Table of bulk modulus, volume per atom and formation energy for crystals of space group R3m

Calculations with PET-MAD-S 1.6, performed in UPET, provide the bulk modulus, volume per atom and formation energy of 7 crystals of space group R3m, which are shown in the table. The mean atomic mass needs no calculation, since it is determined by the formula of each crystal.

| crystal | bulk modulus (GPa) | volume per atom (Å³) | mean atomic mass (u) | formation energy (eV/atom) |
|---|---|---|---|---|
| Hg5Te3Se2 | 40.6 | 33.232 | 154 | -0.2184 |
| Cd3HgTe3Se | 40.0 | 33.715 | 125 | -0.5129 |
| In5Sb3PN | 51.3 | 28.799 | 98 | -0.0060 |
| Ga4InAs3P2 | 65.5 | 22.873 | 68 | -0.4346 |
| TiNbSiC | 172.5 | 13.461 | 45 | -0.6971 |
| ScTiCN | 220.2 | 10.838 | 30 | -1.5024 |
| B5As2P2N | 167.9 | 11.357 | 28 | -0.1441 |

Crystals with a higher bulk modulus tend to have a smaller volume per atom, although the relation is not strict. The comparison of TiNbSiC with B5As2P2N runs against this pattern. Although TiNbSiC has a higher bulk modulus (172.5 GPa versus 167.9 GPa), its volume per atom of 13.461 Å³ is larger than that of B5As2P2N (11.357 Å³). In this set, ScTiCN stands at the top in bulk modulus, with 220.2 GPa, and Cd3HgTe3Se at the bottom, with 40.0 GPa. If the table is divided into the 3 crystals that contain nitrogen and the others, the mean bulk modulus of the two groups is 146.5 GPa and 79.7 GPa respectively.